Table of point defects in crystals that contain germanium with their maximum shift of a host atom and outward shift of the neighbours

Here we compare 13 point defects in crystals that contain germanium by their maximum shift of a host atom and outward shift of the neighbours. All values come from calculations with PBEsol in VASP.

```
crystal,crystal structure,defect,max. shift of a host atom (Å),mean outward shift of neighbours (Å)
ZnGeO3,R3c,"Zn-on-Ge antisite, cell of 40 atoms",0.232,0.116
BaSrGe2O6,P4/mmm,"Ge-on-Sr antisite, cell of 40 atoms",0.116,0.012
Si4GeC3,Pm,"Ge vacancy (site 2 of 2), cell of 31 atoms",0.443,-0.295
Si2Ge3SnN8,Pm,"N vacancy (site 7 of 8), cell of 27 atoms",0.071,-0.068
Si2GeSnC2,P3m1,"C vacancy (next to 3 Si and 1 Sn), cell of 23 atoms",0.641,-0.127
Mg4SiGeO8,P3m1,"O vacancy (site 3 of 4), cell of 27 atoms",0.216,-0.216
TiGeO4,I4_1/a,"Ti-on-Ge antisite, cell of 24 atoms",0.120,0.068
In2Ge2O7,Fd-3m,"In-on-Ge antisite, cell of 44 atoms",0.260,0.199
Be2SiGeAs4,I-4,"Si-on-Be antisite (site 2 of 2), cell of 40 atoms",0.127,0.125
Si5GeN8,Pm,"Ge-on-Si antisite (site 3 of 5), cell of 28 atoms",0.080,0.071
Ca6GeSnO2,Fm-3m,"Ca vacancy, cell of 29 atoms",0.250,0.131
Ge2BiSb3Te8,Pm,"Sb vacancy (next to 3 Sb and 3 Te), cell of 27 atoms",0.303,-0.135
Si3Ge3Sn2,Cm,"Ge-on-Sn antisite (next to 2 Ge, 1 Si and 1 Sn), cell of 32 atoms",0.135,-0.132
```

The maximum shift of a host atom ranges from 0.071 Å for the N vacancy in Si2Ge3SnN8 to 0.641 Å for the C vacancy in Si2GeSnC2. We find no clear pattern between the maximum shift of a host atom and the outward shift of the neighbours in these crystals.